Calculated static permittivity and shear modulus of 11 crystals that contain barium (PBEsol, VASP 6.6.1).

```
crystal     structure  static relative permittivity  shear modulus (GPa)
BaSr3F8         Pm-3m                          7.52                 31.8
BaSr3Cl8        Pm-3m                          7.87                 14.1
Ba3SrF8         Pm-3m                          8.17                 27.6
Ba2BrClF2      P2_1/m                          9.17                 19.9
K2BaS2          P-3m1                         10.23                 13.8
Ba2CuAgO3          Cm                         11.65                 17.0
BaCuSF         P4/nmm                         13.71                 32.5
Ba3HfSn2O9      P-3m1                         23.98                 99.0
Ba2BiAsO6       Fm-3m                         42.57                 67.1
BaTi2SnO6        Pmm2                         44.30                 48.2
BaSrZr2O6        Amm2                         62.95                 85.9
```

Crystals with a higher static permittivity mostly have a higher shear modulus. The trend does not hold for K2BaS2 and BaSr3F8. K2BaS2 has the higher static permittivity, 10.23 against 7.52, but its shear modulus is lower, 13.8 GPa against 31.8 GPa. BaSrZr2O6 has the highest static permittivity (62.95), BaSr3F8 the lowest static permittivity (7.52). The mean static permittivity is 37.09 among the 5 crystals that contain oxygen and 9.45 among the others.

Whether all of these crystals can be made does not follow from the calculations. Some are known only on paper.